**Computed minimum optical phonon frequency, lattice parameter a and Poisson's ratio of crystals of space group P2**

All values in the following table come from MACE-MPA-0 calculations in MACE and give the minimum optical phonon frequency, lattice parameter a and Poisson's ratio of 10 crystals of space group P2.

| crystal | min. optical phonon at Γ (cm⁻¹) | a (Å) | Poisson's ratio |
|---|---|---|---|
| Cu2AgPt | 47.84 | 4.6968 | 0.3591 |
| Zn2TeSe | 49.77 | 7.2271 | 0.3017 |
| ZrWSi4 | 92.61 | 4.7934 | 0.2518 |
| Zr3HfO8 | 110.45 | 4.9921 | 0.3128 |
| HfTiTaSi6 | 110.59 | 4.8222 | 0.2454 |
| ScNb2InO8 | 115.40 | 4.8902 | 0.3327 |
| ZrMoSi4 | 122.76 | 4.8083 | 0.2639 |
| ZrVMoSi6 | 147.10 | 4.7227 | 0.2237 |
| ZrTiMoSi6 | 148.08 | 4.7938 | 0.2474 |
| TiNbMoSi6 | 171.12 | 4.7292 | 0.2280 |

On the whole, the Poisson's ratio runs against the minimum optical phonon frequency: where the minimum optical phonon frequency is higher, the Poisson's ratio tends to be lower. The tendency does not hold for ScNb2InO8 and ZrWSi4. Although the minimum optical phonon frequency of ScNb2InO8 is higher (115.40 cm⁻¹ against 92.61 cm⁻¹), its Poisson's ratio is higher than that of ZrWSi4 (0.3327 against 0.2518). Zr3HfO8 and HfTiTaSi6 match closely in minimum optical phonon frequency (110.45 cm⁻¹ versus 110.59 cm⁻¹) but are well apart in Poisson's ratio, where Zr3HfO8 has 0.3128 and HfTiTaSi6 has 0.2454. Looking at the minimum optical phonon frequency, the values span from 47.84 cm⁻¹ for Cu2AgPt to 171.12 cm⁻¹ for TiNbMoSi6.